### Transverse speed of sound and volume per atom of crystals of four elements, as calculated

Each row is one of 18 crystals of four elements, and the columns give the transverse speed of sound and volume per atom. The numbers are calculated, using PET-MAD-S 1.6 as implemented in UPET.

```
crystal            transverse speed of sound (km/s)  volume per atom (Å³)
K2Pb2SbP (P3m1)                                1.72                 34.49
Cd4TeSe2S (Cm)                                 1.63                 29.39
Cd10TeSe8S (Cm)                                1.66                 29.05
Cd6TeSe3S2 (P3m1)                              1.70                 28.57
Al2In2SbAs3 (Pm)                               2.45                 26.98
Mg3Zn3Se5S (Cm)                                2.35                 23.89
Zn2CdHg3S6 (P3m1)                              1.72                 23.69
Y6GaInC2 (Fm-3m)                               3.46                 23.24
Ga2In4As3N3 (Cm)                               2.51                 19.51
AlGa2InS6 (R3)                                 2.74                 18.88
AlGa2As2N (P3m1)                               2.94                 18.41
Hf3TaSiC (Aem2)                                2.82                 15.99
WMoPb2O8 (I-4)                                 1.74                 14.94
Zr3NbMo2N6 (Cm)                                4.41                 11.47
Hf2TiNbN4 (Imma)                               3.28                 10.92
HfNb2Mo3N6 (P3m1)                              4.39                 10.60
Sc2AlGa3N6 (P3m1)                              4.89                  9.81
NaLiV2O4 (P-3m1)                               5.02                  8.77
```

The volume per atom is largest for K2Pb2SbP (34.49 Å³) and smallest for NaLiV2O4 (8.77 Å³). In general, a larger volume per atom comes with a lower transverse speed of sound in this table, with some exceptions. Y6GaInC2 and WMoPb2O8 go against the trend. Y6GaInC2 has the larger volume per atom of the two (23.24 Å³ versus 14.94 Å³), but its transverse speed of sound of 3.46 km/s is higher than the 1.74 km/s we get for WMoPb2O8. Take Zn2CdHg3S6 and Y6GaInC2, with volume per atom values of 23.69 Å³ and 23.24 Å³. Those are nearly the same, but the transverse speed of sound comes out as 1.72 km/s for Zn2CdHg3S6 and 3.46 km/s for Y6GaInC2.